Below are the mean nearest-neighbour distance, electron affinity and minimum direct gap of 10 films with (100) faces. They were calculated, not measured. The method was PBEsol, and the program was VASP 6.6.1.

| crystal | crystal structure | film | mean nearest-neighbour distance (Å) | electron affinity (eV) | minimum direct gap (eV) |
|---|---|---|---|---|---|
| MgHg4Te5(100) | I-4m2 | 4.6 Å | 2.746 | 3.8 | 1.34 |
| MgZnHgTe3(100) | Imm2 | 6.7 Å | 2.688 | 3.9 | 1.27 |
| IrSbTe(100) | Pca2_1 | 16.0 Å | 2.601 | 4.6 | 0.40 |
| AlInP2(100) | Pmn2_1 | 8.0 Å | 2.379 | 3.8 | 1.95 |
| SrZrO3(100) | Pnma | 5.8 Å | 2.079 | 1.7 | 3.45 |
| Mg4ZnO5(100) | C2/m | 12.9 Å | 2.000 | 4.1 | 0.19 |
| CaLi2GeO4(100) | I-42m | 12.8 Å | 1.875 | 3.5 | 3.55 |
| MgSiO3(100) | – | 12 Å, O at the surface | 1.711 | 3.2 | 4.67 |
| NaBF4(100) | Cmcm | 6.8 Å | 1.557 | 1.5 | 7.91 |
| BSbO4(100) | I-4 | 7.2 Å | 1.526 | 3.9 | 2.71 |

No crystal in the table exceeds the minimum direct gap of NaBF4(100), which is 7.91 eV. None falls below that of Mg4ZnO5(100), which is 0.19 eV. In most pairs of crystals, the one with the larger minimum direct gap has the smaller electron affinity. An exception appears with BSbO4(100) and MgHg4Te5(100). With 2.71 eV, BSbO4(100) has the larger minimum direct gap, while MgHg4Te5(100) has 1.34 eV. The electron affinity of BSbO4(100), 3.9 eV, is larger than the 3.8 eV of MgHg4Te5(100). The 3 crystals that contain tellurium have a mean minimum direct gap of 1.00 eV. The others have a mean of 3.49 eV.